## Crystals of space group P6_3/mmc that contain tellurium: density and formation energy

Below are the calculated density and formation energy of 7 crystals of space group P6_3/mmc that contain tellurium. The calculations used PET-MAD-S 1.6 as implemented in UPET 0.3.1.

| crystal | density (g/cm³) | formation energy (eV/atom) |
|---|---|---|
| BiTe | 6.658 | 0.104 |
| Cs2Te | 4.593 | -1.237 |
| NaAuTe | 7.175 | -0.615 |
| InTe | 5.525 | -0.298 |
| CdTe | 5.901 | -0.450 |
| GaInTe3 | 5.812 | -0.177 |
| BaZrTe3 | 5.841 | -1.426 |

Sorting the crystals by density does not bring any clear order into their formation energies. Although the density of CdTe (5.901 g/cm³) is close to that of BaZrTe3 (5.841 g/cm³), the two differ noticeably in formation energy, with -0.450 eV/atom against -1.426 eV/atom. Of all the entries, BiTe reaches the highest formation energy and BaZrTe3 the lowest, with 0.104 eV/atom and -1.426 eV/atom respectively.